### Computed data for crystals of space group I4/mmm that contain nitrogen: volume per atom, density and formation energy

All values in the table were calculated with PET-MAD-S 1.6 in UPET 0.3.1 and give the volume per atom, density and formation energy of 8 crystals of space group I4/mmm that contain nitrogen.

| crystal | volume per atom (Å³) | density (g/cm³) | formation energy (eV/atom) |
|---|---|---|---|
| Hf4CN2 | 13.5 | 13.227 | -1.492 |
| Hf5C2N3 | 12.0 | 13.286 | -1.654 |
| ZrNb2CN2 | 11.5 | 7.637 | -1.178 |
| HfNb2CN2 | 11.3 | 9.905 | -1.195 |
| Sc4AlN5 | 10.7 | 4.278 | -2.006 |
| TiNb2CN2 | 10.7 | 7.091 | -1.238 |
| Sc3Ga2N5 | 10.7 | 5.358 | -1.360 |
| Nb2VCN2 | 10.5 | 7.323 | -1.011 |

Among these crystals, Hf4CN2 has the largest volume per atom, at 13.5 Å³, and Nb2VCN2 the smallest volume per atom, at 10.5 Å³. Crystals with a higher density tend to have a larger volume per atom. Against this tendency, Nb2VCN2 has a higher density than Sc4AlN5 (7.323 g/cm³ and 4.278 g/cm³) and still a smaller volume per atom (10.5 Å³ and 10.7 Å³). Densities were obtained by dividing the mean atomic mass (u) by the volume per atom (Å³) and multiplying by 1.6605 to convert to g/cm³. For TiNb2CN2 10.7 Å³, ZrNb2CN2 11.5 Å³, HfNb2CN2 11.3 Å³, where only one element changes down a group, the volume per atom rises at some steps and falls at others. Averaged over the 3 crystals that contain hafnium, the volume per atom is 12.3 Å³. The remaining crystals average 10.8 Å³.